Calculated maximum gap near the Fermi level and maximum atomic spin moment of point defects in crystals that contain aluminium

All entries in the table below, the maximum gap near the Fermi level and maximum atomic spin moment of 11 point defects in crystals that contain aluminium, are results of calculations with PBE+D3(BJ) performed in VASP. All structures were first relaxed with PBE and then used as they were.

```
crystal    crystal structure                                                                                defect  max. gap near the Fermi level (eV)  max. spin moment of an atom (μB)
Al3BiO6                   R3                                                            Sn-doped, cell of 40 atoms                               1.449                              0.34
Al2AsP                 P-4m2                                                          As vacancy, cell of 31 atoms                               0.351                              0.03
AlGaCu2S4                I-4  Cu vacancy (site 1 of 2), +2.25% biaxial strain in the (001) plane, cell of 31 atoms                               1.247                              0.08
AlB5N6                  P31m                                             B vacancy (site 2 of 2), cell of 35 atoms                               4.135                              0.46
AlInO3              P6_3/mmc                                                            Mg-doped, cell of 30 atoms                               2.124                              0.12
AlAs                wurtzite                                                     As interstitial, cell of 49 atoms                               0.881                              0.14
AlGa3S6                   Cm                                            Ga vacancy (site 3 of 3), cell of 29 atoms                               0.782                              0.22
Al4GaAs5                Imm2                                            Al vacancy (site 1 of 2), cell of 29 atoms                               0.961                              0.12
NaAlO2                  R-3m                  Pb-doped, +1.2% biaxial strain in the (0001) plane, cell of 28 atoms                               2.215                              0.24
AlGaO3                   R3c                                                          Al vacancy, cell of 39 atoms                               3.304                              0.37
Al3GaO6                   Cm                                                            Ge-doped, cell of 40 atoms                               2.490                              0.32
```

Crystals with a larger maximum gap near the Fermi level mostly show a larger maximum atomic spin moment too, even if a few do not follow this pattern. Compare the Cu vacancy in AlGaCu2S4 with the Ga vacancy in AlGa3S6. Although the Cu vacancy in AlGaCu2S4 has the larger maximum gap near the Fermi level (1.247 eV versus 0.782 eV), its maximum atomic spin moment of 0.08 μB is smaller than that of the Ga vacancy in AlGa3S6, which is 0.22 μB.

Of the crystals in the table, the B vacancy in AlB5N6 has the largest maximum atomic spin moment, at 0.46 μB, and the As vacancy in Al2AsP the smallest, at 0.03 μB. The 3 crystals that contain arsenic have a mean maximum atomic spin moment of 0.10 μB, the others one of 0.27 μB.